**Screening results: density and mean nearest-neighbour distance for crystals of space group Pm-3m**

Using SIESTA with LDA, we computed the density and mean nearest-neighbour distance for a set of 10 crystals of space group Pm-3m, listed in the table that follows. One column, the mean atomic mass, is simply worked out from the formula rather than calculated. LDA usually gives volumes slightly smaller than measured, so densities come out slightly too high.

| crystal | density (g/cm³) | mean atomic mass (u) | mean nearest-neighbour distance (Å) |
|---|---|---|---|
| SrCa3O4 | 4.0 | 34.0 | 2.412 |
| Nb3WC4 | 9.9 | 63.8 | 2.202 |
| Sr3SbN | 5.1 | 79.7 | 2.750 |
| Nb4C3N | 8.1 | 52.7 | 2.208 |
| Ba3MgO4 | 5.6 | 62.5 | 2.643 |
| Li12Bi3Sb | 5.0 | 52.0 | 2.813 |
| Ca3MgF8 | 3.4 | 24.7 | 2.215 |
| Ca3TeC | 3.7 | 52.0 | 2.646 |
| Sc4SN3 | 4.3 | 31.7 | 2.310 |
| Mg3CdS4 | 3.7 | 39.2 | 2.610 |

The mean atomic mass and the density follow each other fairly well. A higher mean atomic mass usually means a higher density. Not every crystal fits, though. Ca3TeC has a mean atomic mass of 52.0 u against 31.7 u for Sc4SN3, but its density, at 3.7 g/cm³, is lower than the 4.3 g/cm³ of Sc4SN3.

For Ca3TeC the atoms are heavier than for Sc4SN3, yet the density is lower. The larger volume per atom explains this: 23.35 Å³ for Ca3TeC against 12.33 Å³ for Sc4SN3. Sr3SbN and Nb4C3N break the pattern as well: Sr3SbN has the higher mean atomic mass (79.7 u against 52.7 u), yet its density is lower than that of Nb4C3N (5.1 g/cm³ against 8.1 g/cm³). Although the atoms of Sr3SbN are heavier than those of Nb4C3N, Sr3SbN is less dense. This comes down to space: the volume per atom is 26.20 Å³ for Sr3SbN and 10.77 Å³ for Nb4C3N. The 3 crystals that contain carbon have a mean density of 7.2 g/cm³, compared with 4.4 g/cm³ for the rest. The density spans from 3.4 g/cm³ for Ca3MgF8 up to 9.9 g/cm³ for Nb3WC4. Take Nb4C3N and Li12Bi3Sb. Their mean atomic mass is almost the same, 52.7 u and 52.0 u, but the density comes out clearly different, 8.1 g/cm³ and 5.0 g/cm³.